Table of band gaps, crystals of three elements

For 14 crystals of three elements, the band gaps were calculated with HSE06 in Quantum ESPRESSO 7.5. The values are given below. The calculations used structures previously relaxed with r2SCAN. The column of mean atomic mass was obtained from the formula alone.

| crystal | mean atomic mass (u) | band gap (eV) |
|---|---|---|
| CsCN (Amm2) | 53.0 | 5.8 |
| AlBN2 (P3m1) | 16.5 | 5.6 |
| LaAlO3 (R-3c) | 42.8 | 5.3 |
| NaCO2 (P2_1/c) | 16.7 | 5.1 |
| Cs3LaBr6 (Fm-3m) | 101.7 | 5.1 |
| LaAlO3 (cubic perovskite) | 42.8 | 4.8 |
| CsMgI3 (P6_3/mmc) | 107.6 | 4.0 |
| CdTiO3 (Pmc2_1) | 41.7 | 3.8 |
| CsAgCl2 (Cmcm) | 77.9 | 3.6 |
| LiMnO2 (Pmmn) | 23.5 | 3.1 |
| K2PdCl4 (P4/mmm) | 46.6 | 3.0 |
| Zr2N2O (I4/mmm) | 45.3 | 2.7 |
| Cs5KS6 (Amm2) | 74.7 | 2.6 |
| CsK5S6 (Amm2) | 43.4 | 2.6 |

Averaged over the 3 crystals that contain potassium, the band gap is 2.7 eV. Over the remaining crystals it is 4.4 eV. No clear relation between the band gap and the mean atomic mass is seen in this table.